Calculated formation energy, mean nearest-neighbour distance and density of crystals that contain tin

Calculated formation energy, mean nearest-neighbour distance and density are tabulated for 18 crystals that contain tin. Calculations were done with PBE in VASP.

\begin{tabular}{lrrr}
\hline
crystal & formation energy (eV/atom) & mean nearest-neighbour distance (Å) & density (g/cm³) \\
\hline
CsSnI3 (P4/mbm) & -1.0731 & 3.3415 & 4.3 \\
Ge2SnTe3 (I4/mmm) & -0.1239 & 2.9907 & 6.1 \\
InAg6Sn (Pmm2) & 0.0558 & 2.9400 & 9.2 \\
Au2PdSn (F-43m) & -0.1827 & 2.8859 & 13.9 \\
ScTi6Sn6 (P6/mmm) & -0.3961 & 2.8820 & 6.4 \\
CaZr2SnSe6 (P4/mmm) & -0.9101 & 2.8259 & 4.8 \\
GeSnTe4 (Cmc2\_1) & -0.0592 & 2.7977 & 5.9 \\
InCu6Sn (P4/mmm) & 0.0408 & 2.7278 & 8.8 \\
Ge5Sn7 (P3m1) & 0.0592 & 2.6891 & 5.3 \\
Ni2RuSn (Heusler) & 0.0904 & 2.6227 & 10.1 \\
MgCu2Sn (P6\_3/mmc) & -0.0734 & 2.5675 & 6.6 \\
CeNi4Sn (Cmmm) & -0.3820 & 2.5480 & 8.7 \\
Si8GeSn (R3m) & 0.0774 & 2.3928 & 3.1 \\
Au2SnS3 (Cc) & -0.2036 & 2.3507 & 5.1 \\
SrAu2SnO4 (P-3m1) & -1.1001 & 2.0806 & 7.6 \\
ZnSnN2 (R3m) & 0.1481 & 2.0647 & 6.3 \\
Zn2CdSnO4 (P1) & -1.1699 & 2.0556 & 6.0 \\
TaGeSn2O8 (I-42m) & -1.7952 & 1.9796 & 7.7 \\
\hline
\end{tabular}

No consistent trend links the mean nearest-neighbour distance to the formation energy across these crystals.